This section looks at 12 crystals that contain phosphorus. For each of them, the density of states near the Fermi level, mean nearest-neighbour distance and density were calculated with PBE, using SIESTA.

```
crystal     structure  DOS within 0.2 eV of the Fermi level (states/eV per atom)  mean nearest-neighbour distance (Å)  density (g/cm³)
ZnGeSn2P4         I-4                                                        0.5                                 2.48              4.1
Al4Sb2PN          R3m                                                        0.2                                 2.34              3.6
Co2PI           P-6m2                                                        0.8                                 2.42              7.2
Y2PCl3         P4/mmm                                                        0.3                                 2.69              3.2
Ga3InSb2P2        R3m                                                        0.0                                 2.52              4.8
MgCuPBr        P4/mmm                                                        0.6                                 2.62              4.3
VMoP2            P3m1                                                        0.6                                 2.42              6.1
PdPtPI           P3m1                                                        0.9                                 2.62              9.4
MoP2             C2/m                                                        0.3                                 2.41              5.9
AlSb2AsP2       I-4m2                                                        0.3                                 2.57              4.1
Sr2Tl2PN         Pmmm                                                        0.5                                 2.64              5.9
RbP3C5           Amm2                                                        0.1                                 1.77              2.2
```

On the whole, the density tends to be higher where the density of states near the Fermi level is higher. Y2PCl3 and Ga3InSb2P2 go against this tendency. Y2PCl3 has the higher density of states near the Fermi level of the two (0.3 states/eV per atom against 0.0 states/eV per atom), but its density (3.2 g/cm³) is lower than that of Ga3InSb2P2 (4.8 g/cm³). ZnGeSn2P4 and MoP2 also go against the tendency. Although ZnGeSn2P4 has a higher density of states near the Fermi level than MoP2, at 0.5 states/eV per atom versus 0.3 states/eV per atom, the density of ZnGeSn2P4 is lower, with 4.1 g/cm³ against 5.9 g/cm³ for MoP2. Looking at the density of states near the Fermi level, the two ends of the range are PdPtPI with 0.9 states/eV per atom and Ga3InSb2P2 with 0.0 states/eV per atom.